# Computed values of surface energy, ionisation energy, electron affinity and band gap for films with (100) faces that contain oxygen

This table contains 6 films with (100) faces that contain oxygen together with their surface energy, ionisation energy, electron affinity and band gap. None of the values were taken from elsewhere, since I calculated all of them with PBEsol in VASP.

| crystal | crystal structure | film | surface energy (J/m²) | ionisation energy (eV) | electron affinity (eV) | band gap (eV) |
|---|---|---|---|---|---|---|
| In2O3(100) | Pbcn | 12.0 Å | 1.161 | 5.92 | 4.95 | 0.965 |
| AlCuO2(100) | Pna2_1 | 13.0 Å | 1.080 | 4.88 | 4.15 | 0.732 |
| MgTaNbO6(100) | P-42_1m | 9.5 Å | 1.079 | 8.00 | 5.15 | 2.851 |
| CaTiO3(100) | Pnma | 5.4 Å | 1.025 | 6.25 | 3.21 | 3.043 |
| BaPbO3(100) | I4/mcm | 9.0 Å | 0.810 | 5.97 | 5.55 | 0.421 |
| HfMoO5(100) | Pmn2_1 | 5.7 Å | 0.405 | 6.89 | 4.58 | 2.312 |

- At the top of the range for band gap is CaTiO3(100) with 3.043 eV, and at the bottom is BaPbO3(100) with 0.421 eV.
- There is a rough trend in the table. The crystals with a higher ionisation energy usually also have a larger band gap.
- For MgTaNbO6(100) and CaTiO3(100), the relation is reversed. The ionisation energy of MgTaNbO6(100) is higher (8.00 eV against 6.25 eV), but its band gap is smaller (2.851 eV against 3.043 eV).